Crystals of space group Pm-3m and their calculated refractive index, lattice parameter a, band gap and static permittivity

Using r2SCAN in the unnamed plane-wave code, we obtain the refractive index, lattice parameter a, band gap and static permittivity of 8 crystals of space group Pm-3m. The table below lists the results.

| crystal | long-wavelength refractive index | a (Å) | band gap (eV) | static relative permittivity |
|---|---|---|---|---|
| CsRb3F4 | 1.450 | 5.7487 | 5.911 | 7.34 |
| Sr3CaO4 | 1.878 | 5.0819 | 3.824 | 39.16 |
| K4Br3Cl | 1.547 | 6.5384 | 5.212 | 5.10 |
| SrCa3O4 | 1.878 | 4.9014 | 3.901 | 18.23 |
| Ag4BrCl3 | 2.166 | 5.6106 | 1.249 | 12.00 |
| Li4BrCl3 | 1.709 | 5.2151 | 6.847 | 18.06 |
| Mg4TeSe3 | 2.488 | 5.6076 | 1.854 | 26.41 |
| K4BrCl3 | 1.515 | 6.3814 | 5.569 | 4.97 |

The refractive index ranges from 1.450 for CsRb3F4 to 2.488 for Mg4TeSe3. The refractive index and the band gap largely run against each other: a higher refractive index usually comes with a smaller band gap. An exception is Li4BrCl3: its refractive index of 1.709 is higher than that of K4BrCl3 (1.515), while its band gap of 6.847 eV is larger than that of K4BrCl3 (5.569 eV).